Computed degree of spin polarisation near the Fermi level and density of states near the Fermi level of selected crystals that contain nickel

For 6 crystals that contain nickel, the table reports the degree of spin polarisation near the Fermi level and density of states near the Fermi level, computed at the OFR2 level in VASP 6.6.1. The crystal structures were relaxed beforehand with r2SCAN. The mean atomic mass is determined by the formula and is therefore independent of the method used.

| crystal | degree of spin polarisation (%) | mean atomic mass (u) | DOS within 0.2 eV of the Fermi level (states/eV per atom) |
|---|---|---|---|
| Ni4Ir5 (I4/mmm) | 5 | 132.9 | 1.42 |
| Ni7W (Fm-3m) | 36 | 74.3 | 0.98 |
| Co5Ni4 (I4/mmm) | 69 | 58.8 | 1.01 |
| FeCo4Ni4 (I4/mmm) | 69 | 58.5 | 1.01 |
| FeNi3 (Cu3Au type) | 59 | 58.0 | 0.71 |
| Fe7Ni (Fm-3m) | 74 | 56.2 | 1.11 |

In general, a higher degree of spin polarisation near the Fermi level is accompanied by a lower mean atomic mass, with some exceptions. Co5Ni4 and FeNi3 run against the tendency: with a degree of spin polarisation near the Fermi level of 69 % against 59 %, Co5Ni4 has the higher degree of spin polarisation near the Fermi level, whereas its mean atomic mass, 58.8 u against 58.0 u, is higher.

Values of the degree of spin polarisation near the Fermi level lie between 5 %, for Ni4Ir5, and 74 %, for Fe7Ni. Of the crystals listed, 3 contain iron. Their mean degree of spin polarisation near the Fermi level is 67 %, against 37 % for the remainder.